Computed with HSE06 (VASP): band gap, electron affinity and ionisation energy for 8 films with (10-10) faces. Relaxation was done separately, with r2SCAN.

```
crystal           crystal structure    film  band gap (eV)  electron affinity (eV)  ionisation energy (eV)
CdCN2(10-10)                   R-3m   6.1 Å           1.62                     4.3                    5.90
InN(10-10)                 wurtzite   9.2 Å           1.00                     4.7                    5.66
BN(10-10)                  wurtzite   6.6 Å           5.56                     0.9                    6.48
Al5GaN6(10-10)                 P31m  14.1 Å           4.23                     2.4                    6.64
ScAl2GaO6(10-10)              P-3m1  10.9 Å           4.02                     3.0                    7.05
CdSe(10-10)                wurtzite  15.2 Å           1.92                     4.3                    6.25
GaSb(10-10)                wurtzite   7.5 Å           1.15                     3.8                    4.93
InSb(10-10)                wurtzite  11.9 Å           1.13                     3.8                    4.89
```

InN(10-10) has the largest electron affinity (4.7 eV), BN(10-10) the smallest (0.9 eV). The band gap and the electron affinity tend to move in opposite directions: larger band gap, smaller electron affinity. An exception: CdCN2(10-10) has a larger band gap than InSb(10-10) (1.62 eV, 1.13 eV), and still its electron affinity is larger (4.3 eV, 3.8 eV). CdSe(10-10) and GaSb(10-10) also break the trend: CdSe(10-10) has the larger band gap (1.92 eV against 1.15 eV), yet its electron affinity is larger (4.3 eV against 3.8 eV).